Calculated elastic constant C13 and volume per atom for crystals of three elements

Let us work through a set of 12 crystals of three elements. Their elastic constant C13 and volume per atom were calculated with MACE at the MACE-MPA-0+D3(BJ) level and are listed below.

```
crystal  structure  C13 (GPa)  volume per atom (Å³)
Hf3Se5S       P31m       8.96                 23.43
Hf4SeS7       P3m1      11.32                 21.87
Ga2SeS       P-6m2      14.26                 23.53
WMoSe4       P-6m2      20.03                 20.48
MgSn5O6       P4mm      29.31                 17.87
GaInAs2      P-4m2      53.32                 25.85
Ba3SnO5     I4/mcm      53.76                 18.74
NbCuS3         R3c      57.26                 17.78
GaAlN2        P3m1      78.49                 10.96
YScO3          R32      95.07                 13.18
ScAl3O6         R3     114.01                  9.26
ScAl5N6        R32     131.85                 10.22
```

Reading down the volume per atom column, GaInAs2 has the largest value at 25.85 Å³, and ScAl3O6 has the smallest at 9.26 Å³. In most rows, the elastic constant C13 is lower when the volume per atom is larger. This is a tendency rather than a strict rule. A departure from this is found for GaInAs2 and Hf4SeS7. Although the volume per atom of GaInAs2 is larger (25.85 Å³ versus 21.87 Å³), its elastic constant C13 is higher (53.32 GPa versus 11.32 GPa).